**Calculated values: substitution energy and distance to the site's neighbours of phosphorus-doped crystals**

The table below lists substitution energy and distance to the site's neighbours for 13 phosphorus-doped crystals, calculated with SevenNet-0 in SevenNet.

| crystal | crystal structure | defect | substitution energy (eV) | mean distance to neighbours (Å) |
|---|---|---|---|---|
| MgO | rock salt | P-doped, cell of 32 atoms | 8.199 | 2.343 |
| La2O3 | P-3m1 | P-doped, +1.5% biaxial strain in the (0001) plane, cell of 30 atoms | 4.861 | 2.900 |
| Zn5CdO6 | P3m1 | P-doped, cell of 48 atoms | 3.911 | 2.272 |
| LiO | P6_3/mmc | P-doped, cell of 32 atoms | 3.339 | 1.675 |
| Rb2Te | antifluorite | P-doped, cell of 24 atoms | 2.897 | 3.602 |
| C | – | P-doped, sheet, cell of 54 atoms | 1.873 | 1.722 |
| SiC | P6_3mc | P-doped, cell of 32 atoms | 1.745 | 2.192 |
| In2Se3 | – | P-doped, sheet, cell of 30 atoms | 1.415 | 2.594 |
| Al4Te2SeS | – | P-doped, sheet, cell of 32 atoms | 0.924 | 2.386 |
| Ge | P6_3/mmc | P-doped, cell of 32 atoms | -0.030 | 2.433 |
| Pt3Se5S | – | P-doped, sheet, cell of 36 atoms | -0.063 | 2.346 |
| Si3Ge2 | R-3m | P-doped, cell of 30 atoms | -0.114 | 2.392 |
| SnGeSiC | R3m | P-doped, cell of 28 atoms | -1.230 | 2.245 |

Distance to the site's neighbours ranges from 1.675 Å for P-doped LiO to 3.602 Å for P-doped Rb2Te. Sorted by substitution energy, the distance to the site's neighbours values are scattered without a clear pattern. Mean distance to the site's neighbours: 2.053 Å for the 3 crystals that contain carbon, 2.494 Å for the remaining ones.

For the defects: neutral charge state, with the pure elements as the reservoir for exchanged atoms.